The following table gathers calculated values of the maximum atomic spin moment and gap between filled and empty levels for 11 point defects in crystals that contain oxygen. All of them come from PBEsol calculations carried out in GPAW.

```
crystal    crystal structure                                      defect  max. spin moment of an atom (μB)  gap between filled and empty levels (eV)
RbAgO                 I4/mmm                  Co-doped, cell of 36 atoms                              1.76                                      0.39
HfTiO4                P2_1/m                                     6.25% F                              0.42                                      0.03
ZrHfO4                 P-4m2                Zr vacancy, cell of 23 atoms                              0.40                                      0.16
Si3SnO8                 Cmmm                  As-doped, cell of 48 atoms                              0.36                                      0.61
SnO2                I4_1/amd                   P-doped, cell of 30 atoms                              0.32                                      0.22
TiO2                  P6_422                Ti vacancy, cell of 26 atoms                              0.28                                      0.35
Zn2Sn3O8              P6_3mc  Zn vacancy (4-fold site), cell of 25 atoms                              0.26                                      0.04
YAl3O6                    R3  Al vacancy (site 2 of 3), cell of 39 atoms                              0.23                                      0.00
ScAlIn2O6                 R3                                    12.5% Ge                              0.22                                      0.00
AlInO3                   R3c                Al vacancy, cell of 39 atoms                              0.22                                      0.00
MgZnO2                  R-3m                Mg vacancy, cell of 27 atoms                              0.11                                      0.00
```

The maximum atomic spin moment and the gap between filled and empty levels broadly go together: where the maximum atomic spin moment is larger, the gap between filled and empty levels is usually larger as well. A counterexample is provided by HfTiO4 with 6.25% F and the Ti vacancy in TiO2. With a maximum atomic spin moment of 0.42 μB, HfTiO4 with 6.25% F lies above the Ti vacancy in TiO2 at 0.28 μB, but its gap between filled and empty levels, at 0.03 eV, is smaller than the 0.35 eV found for the Ti vacancy in TiO2. The 3 crystals that contain aluminium have a mean gap between filled and empty levels of 0.00 eV, the others one of 0.23 eV.